**Density, formation energy and mean nearest-neighbour distance of crystals that contain zinc**

The following 9 crystals that contain zinc are listed with their density, formation energy and mean nearest-neighbour distance, as calculated in SevenNet with SevenNet-0. Mean atomic masses are taken from the formulas, not from the calculations.

```
crystal            density (g/cm³)  mean atomic mass (u)  formation energy (eV/atom)  mean nearest-neighbour distance (Å)
ZnAl4CdO8 (Amm2)              5.23                    30                      -2.434                                 1.95
MgZnO2 (P4/mmm)               5.09                    30                      -2.042                                 2.15
Mg2Zn3O5 (Imm2)               4.36                    32                      -1.939                                 2.00
CaZn2O3 (P3m1)                4.27                    36                      -1.864                                 2.04
MgZn2CdO4 (P3m1)              5.12                    41                      -1.628                                 2.02
ZnIn4SnN6 (Cm)                6.54                    61                       0.040                                 2.11
ZnSn5O6 (P-3m1)               6.80                    63                      -0.880                                 2.45
ZnPdPb2O6 (R3)                8.68                    68                      -0.868                                 2.11
Zn2Hg2SeS3 (P3m1)             6.04                    88                      -0.435                                 2.45
```

Crystals with a higher density mostly have a higher mean atomic mass as well. The tendency does not hold for ZnAl4CdO8 and CaZn2O3. Although the density of ZnAl4CdO8 (5.23 g/cm³) is higher than that of CaZn2O3 (4.27 g/cm³), its mean atomic mass (30 u) is lower than that of CaZn2O3 (36 u). Larger volume per atom makes CaZn2O3 less dense than ZnAl4CdO8: 14.192 Å³ against 9.379 Å³. This outweighs the heavier atoms of CaZn2O3, since density is mean atomic mass over volume per atom.